**Films that contain tellurium compared by ionisation energy, electron affinity and surface energy**

Calculated values of ionisation energy, electron affinity and surface energy for 6 films that contain tellurium are collected in the table. The calculations used r2SCAN+D4 in the unnamed code.

```
crystal,crystal structure,film,ionisation energy (eV),electron affinity (eV),surface energy (J/m²)
LaBiTeO2(100),I4mm,8.1 Å,4.0,2.214,0.89
ZnBe3TeSe2S(010),Cm,7.6 Å,6.4,3.936,0.70
BeTe(110),zinc blende,13.9 Å,5.5,3.527,0.55
ZnTe(110),zinc blende,10.9 Å,5.4,3.201,0.42
Mg2Zn3Te5(010),R3m,6.6 Å,5.7,3.286,0.41
CdTe(110),zinc blende,7.0 Å,5.5,3.564,0.37
```

With 3.936 eV, ZnBe3TeSe2S(010) has the largest electron affinity in the table, while LaBiTeO2(100) has the smallest, 2.214 eV. The electron affinity and the ionisation energy tend to rise together: a crystal whose electron affinity is larger usually has a higher ionisation energy. CdTe(110) runs against this: its electron affinity is larger than that of Mg2Zn3Te5(010) (3.564 eV against 3.286 eV), yet its ionisation energy, 5.5 eV, is lower than the 5.7 eV of Mg2Zn3Te5(010).